I computed the density of states near the Fermi level, lattice parameter a and formation energy of 12 crystals of space group P3m1 that contain carbon at the rVV10 level with the unnamed code, and the table below summarizes the values. Note on the mean atomic mass: it follows from the formula and does not depend on the calculations.

| crystal | DOS within 0.2 eV of the Fermi level (states/eV per atom) | mean atomic mass (u) | a (Å) | formation energy (eV/atom) |
|---|---|---|---|---|
| ZrSi2C3 | 0.334 | 31 | 2.9444 | 0.4447 |
| TiSi2C3 | 0.392 | 23 | 2.8796 | 0.3743 |
| TiC | 0.510 | 30 | 2.9222 | 0.2325 |
| GeSn4C3 | 0.231 | 73 | 3.7614 | 0.7509 |
| Si2SnC3 | 0.154 | 35 | 2.9169 | 0.5594 |
| Pt2Si3Sn2C3 | 0.286 | 75 | 3.2627 | 0.1025 |
| Si4Ge2PbC3 | 0.169 | 50 | 3.2006 | 0.1588 |
| Si4GeC3 | 0.206 | 28 | 3.0684 | 0.0528 |
| V3GeSnC3 | 0.690 | 48 | 3.2102 | 0.2041 |
| TaC | 0.684 | 96 | 3.0493 | 0.5558 |
| HfSi2C3 | 0.301 | 45 | 2.9439 | 0.4462 |
| SiPb3C2 | 0.345 | 112 | 3.3933 | 0.5838 |

For these crystals, knowing the density of states near the Fermi level says little about the lattice parameter a. In this set, the density of states near the Fermi level is highest for V3GeSnC3 and lowest for Si2SnC3. I find a mean density of states near the Fermi level of 0.273 states/eV per atom for the 8 crystals that contain silicon, and 0.529 states/eV per atom for the rest.